# Calculated Fermi velocity, density of states near the Fermi level and formation energy of crystals that contain yttrium

The table lists the Fermi velocity, density of states near the Fermi level and formation energy of 8 crystals that contain yttrium, calculated with PBE in SIESTA. The mean atomic mass follows from the formula alone and does not come from the calculations.

```
crystal     structure  mean Fermi velocity (×10⁵ m/s)  mean atomic mass (u)  DOS within 0.2 eV of the Fermi level (states/eV per atom)  formation energy (eV/atom)
YRuBi    half-Heusler                             3.2                132.99                                                       1.30                       -0.24
LuYAgOs         F-43m                             5.8                140.49                                                       0.54                       -0.30
YIrC2            Amm2                             4.0                 76.29                                                       0.24                       -0.34
YCd2           P6/mmm                             5.3                104.58                                                       0.73                       -0.35
YCoC2            Amm2                             2.2                 42.97                                                       0.41                       -0.40
YAlAu    half-Heusler                             2.1                104.29                                                       1.45                       -0.58
YSi              Cmcm                             4.3                 58.50                                                       0.53                       -0.89
YHF      half-Heusler                             4.3                 36.30                                                       0.42                       -2.05
```

Crystals with a higher formation energy tend to have a higher mean atomic mass as well. YRuBi and LuYAgOs run against this tendency. YRuBi has the higher formation energy of the two (-0.24 eV/atom against -0.30 eV/atom), yet its mean atomic mass is lower (132.99 u against 140.49 u). Of all crystals listed, YRuBi has the highest formation energy (-0.24 eV/atom), while YHF has the lowest formation energy (-2.05 eV/atom).